Crystals that contain oxygen: minimum direct gaps

Here are 14 crystals that contain oxygen. We calculated their minimum direct gaps with PBEsol, using FLEUR. The structures weren't relaxed with the same method. That was done beforehand with r2SCAN. Everything is calculated except the mean atomic mass. That one you read off the formula.

| crystal | minimum direct gap (eV) | mean atomic mass (u) |
|---|---|---|
| HfTiPb2O6 (I4mm) | 2.61 | 73.68 |
| ZrTiPb2O6 (Fm-3m) | 2.43 | 64.95 |
| LaCuSO (P4/nmm) | 1.57 | 62.63 |
| NaHfNbPbO6 (F-43m) | 2.60 | 59.76 |
| Sb2O3 (Fdd2) | 3.12 | 58.30 |
| ZrHfO4 (R-3m) | 3.55 | 55.62 |
| LaYIn2O6 (P3m1) | 1.58 | 55.35 |
| LuNbO4 (P-4m2) | 1.98 | 55.31 |
| SnO2 (Pbca) | 1.24 | 50.24 |
| CdMoSnO6 (P312) | 2.11 | 47.01 |
| ZrO2 (P2_1/c) | 3.63 | 41.07 |
| Ca2CdO3 (P-3m1) | 2.66 | 40.09 |
| MgZn3O4 (Cc) | 1.29 | 35.56 |
| CO2 (P6_422) | 6.35 | 14.67 |

In this set of crystals, the minimum direct gap and the mean atomic mass don't show a clear connection. Compare HfTiPb2O6 and Ca2CdO3. The minimum direct gap is almost the same, 2.61 eV and 2.66 eV. The mean atomic mass isn't: 73.68 u against 40.09 u.